We calculate elastic constant C13 and formation energy for 11 crystals that contain zinc with MACE-MPA-0+D3(BJ), running MACE, and list the results below.

\begin{tabular}{lrrr}
\hline
crystal & structure & C13 (GPa) & formation energy (eV/atom) \\
\hline
MgZn5O6 & P31m & 102.81 & -1.79 \\
MgZnSn2O6 & R3 & 95.78 & -2.05 \\
Mg4Zn3O7 & R-3m & 95.46 & -2.33 \\
Zn3CdO4 & R3m & 87.42 & -1.43 \\
ScZn3InO6 & R3m & 86.70 & -2.02 \\
MgZnGe2O6 & R3 & 85.25 & -2.09 \\
Zn4Si3GeAs8 & P-4 & 64.23 & -0.15 \\
Mg3Zn2CdS6 & P3m1 & 43.71 & -1.13 \\
MgZnSe2 & R3m & 35.56 & -0.96 \\
Zn3Hg3Te5S & P3m1 & 29.98 & -0.23 \\
Zn2Cd2Te3Se & R3m & 29.14 & -0.38 \\
\hline
\end{tabular}

Zn4Si3GeAs8 has the highest formation energy in the table, at -0.15 eV/atom, and Mg4Zn3O7 the lowest, at -2.33 eV/atom. The formation energy and the elastic constant C13 tend to move in opposite directions: a higher formation energy usually comes with a lower elastic constant C13. Not every pair follows the pattern. For MgZn5O6 and MgZnGe2O6, the formation energies are -1.79 eV/atom and -2.09 eV/atom, so MgZn5O6 has the higher formation energy, yet the elastic constants C13 are 102.81 GPa and 85.25 GPa, and the elastic constant C13 of MgZn5O6 is the higher one. Among these crystals, 6 contain oxygen. Their formation energy averages -1.95 eV/atom, while the rest average -0.57 eV/atom.